### Table of formation energy and volume per atom for crystals that contain iron

GPAW 26.7.0 calculations with PBEsol gave the formation energy and volume per atom of the 19 crystals that contain iron tabulated below. The formula, not the calculation, gives the mean atomic mass.

| crystal | structure | mean atomic mass (u) | formation energy (eV/atom) | volume per atom (Å³) |
|---|---|---|---|---|
| AlFeBi2Se6 | R3 | 97.46 | -0.3120 | 24.28 |
| HfFe2 | cubic Laves | 96.73 | -0.3764 | 13.73 |
| FeTe | zinc blende | 91.72 | 0.4336 | 24.16 |
| FeCo2Sn3 | Cmmm | 88.31 | -0.1082 | 16.62 |
| FeNiSn2 | P6/mmm | 87.99 | -0.1780 | 16.95 |
| HfFeSi | Pnma | 87.47 | -0.8403 | 14.24 |
| Fe2TeSe | P-6m2 | 79.57 | -0.0340 | 16.17 |
| FeRuBi2O6 | C2/m | 67.09 | -0.9874 | 12.19 |
| LaFe2P2 | I4/mmm | 62.51 | -1.0695 | 15.40 |
| Ga2Fe4Co | R-3m | 60.25 | -0.1471 | 11.59 |
| FeCu | R-3m | 59.70 | 0.1622 | 11.33 |
| FeCo | CsCl type | 57.39 | -0.0319 | 11.11 |
| Fe4Ni | C2/m | 56.41 | 0.0346 | 11.11 |
| Fe7Co | Im-3m | 56.23 | -0.0078 | 11.04 |
| Mn3Fe4Ni | C2/m | 55.86 | 0.1098 | 10.95 |
| Fe2GeP | P-6m2 | 53.82 | -0.2887 | 12.42 |
| NbFeB | P-62m | 53.19 | -0.6394 | 10.73 |
| ZrFe2Si2 | I4/mmm | 51.82 | -0.7308 | 13.50 |
| TaFeO4 | Cmm2 | 50.13 | -2.1252 | 11.18 |

The largest volume per atom belongs to AlFeBi2Se6 (24.28 Å³), the smallest volume per atom to NbFeB (10.73 Å³). The mean atomic mass mostly follows the volume per atom, being higher in crystals whose volume per atom is larger. ZrFe2Si2 is an exception: its volume per atom is larger than that of FeCo (13.50 Å³ against 11.11 Å³), yet its mean atomic mass is lower (51.82 u against 57.39 u).